## Computed elastic constant C11, shear modulus and longitudinal speed of sound for a set of crystals of two elements

In this example, 15 crystals of two elements are compared. Their elastic constant C11, shear modulus and longitudinal speed of sound were calculated with SevenNet-l3i5, using SevenNet 0.13.0.

| crystal | structure | C11 (GPa) | shear modulus (GPa) | longitudinal speed of sound (km/s) |
|---|---|---|---|---|
| SrCd | CsCl type | 39 | 14.4 | 2.926 |
| ZnTe | wurtzite | 69 | 18.5 | 3.565 |
| CuIr | P4/mmm | 326 | 30.6 | 4.063 |
| SiGe3 | P-4m2 | 121 | 33.4 | 5.110 |
| HfCo3 | Cu3Au type | 209 | 37.7 | 4.470 |
| Fe3Pt2 | P4/mmm | 186 | 37.8 | 3.031 |
| ZrSi | rock salt | 291 | 39.7 | 6.096 |
| SiGe | zinc blende | 123 | 39.9 | 5.882 |
| Ni3Sn | Cu3Au type | 218 | 59.2 | 5.051 |
| Zr3O2 | R-3c | 302 | 64.2 | 6.706 |
| AlRu | CsCl type | 329 | 64.6 | 6.129 |
| AlCo2 | P-3m1 | 367 | 67.2 | 6.707 |
| Nb8C5 | R-3m | 304 | 85.6 | 6.330 |
| TiN | rock salt | 510 | 140.2 | 9.444 |
| NbN | I4_1md | 553 | 141.5 | 7.528 |

For TiN, the longitudinal speed of sound is highest in the table, at 9.444 km/s. For SrCd, it is lowest, at 2.926 km/s. In general, the longitudinal speed of sound tends to be higher where the shear modulus is higher. This is a tendency, not a strict rule. The trend does not hold everywhere. Compared with CuIr, Fe3Pt2 has a higher shear modulus (37.8 GPa against 30.6 GPa), but its longitudinal speed of sound is lower (3.031 km/s against 4.063 km/s).